For 12 crystals that contain molybdenum I give here the transverse speed of sound, minimum optical phonon frequency and maximum zone-centre phonon frequency without LO shift. The values come from my own calculations with PET-MAD-S 1.6, run in UPET 0.3.1.

| crystal | transverse speed of sound (km/s) | min. optical phonon at Γ (cm⁻¹) | max. phonon at Γ, no LO shift (cm⁻¹) |
|---|---|---|---|
| AlMo6Sn (Pm-3) | 3.5 | 135 | 321.9 |
| WMoSiC (Pmm2) | 3.1 | 121 | 544.3 |
| HfNbMo2 (P2/m) | 2.3 | 111 | 216.6 |
| HfMoC2 (P4/mmm) | 3.5 | 111 | 624.9 |
| TaMo5N6 (C2/m) | 3.9 | 102 | 539.0 |
| WMo6 (C2/m) | 3.0 | 96 | 215.1 |
| TiWMoC2 (R3m) | 3.2 | 92 | 630.5 |
| W6Mo (C2/m) | 2.6 | 88 | 213.6 |
| NbAl3Cu3Mo (Pm) | 3.1 | 82 | 372.8 |
| Nb2Mo3N5 (P-6m2) | 4.0 | 79 | 715.8 |
| NbW2Mo2 (Fmmm) | 2.7 | 66 | 204.3 |
| Ti2NbMoC4 (P2/m) | 4.8 | 63 | 680.6 |

A higher transverse speed of sound mostly goes with a higher maximum zone-centre phonon frequency without LO shift in this table. AlMo6Sn has a higher transverse speed of sound than WMoSiC (3.5 km/s against 3.1 km/s), yet its maximum zone-centre phonon frequency without LO shift is lower: 321.9 cm⁻¹ against 544.3 cm⁻¹. The 5 crystals that contain tungsten have a mean transverse speed of sound of 2.9 km/s. The others average 3.6 km/s. The highest transverse speed of sound in the table belongs to Ti2NbMoC4 (4.8 km/s), the lowest to HfNbMo2 (2.3 km/s). I cannot tell from these calculations whether every one of these crystals can be made. Some are known only on paper.